### Table of band gaps for crystals of four elements

We now look at 6 crystals of four elements. Their band gaps, as given below, come from HSE06@PBE calculations carried out in GPAW. We take the crystal structures as relaxed earlier with r2SCAN. The mean atomic mass is simply worked out from the formula, so it is not a result of the calculations.

| crystal | structure | mean atomic mass (u) | band gap (eV) |
|---|---|---|---|
| MgPb4Se2S3 | Cm | 110.72 | 1.073 |
| Li2AlInTe4 | I-4 | 83.26 | 2.508 |
| ZnCdHgS3 | C2 | 79.09 | 1.574 |
| K4ZnAsP | R3m | 46.81 | 1.465 |
| Zr5HfSi2O16 | I-4m2 | 39.45 | 5.877 |
| HfSi4GeN8 | Pm | 33.97 | 4.287 |

For the band gap, the two extremes are Zr5HfSi2O16, at 5.877 eV, and MgPb4Se2S3, at 1.073 eV. Crystals with a larger band gap mostly have a lower mean atomic mass, although this is a tendency rather than a strict rule. Compare Li2AlInTe4 with K4ZnAsP. Although the band gap of Li2AlInTe4 (2.508 eV) is larger than that of K4ZnAsP (1.465 eV), the mean atomic mass of Li2AlInTe4 (83.26 u) is higher than that of K4ZnAsP (46.81 u).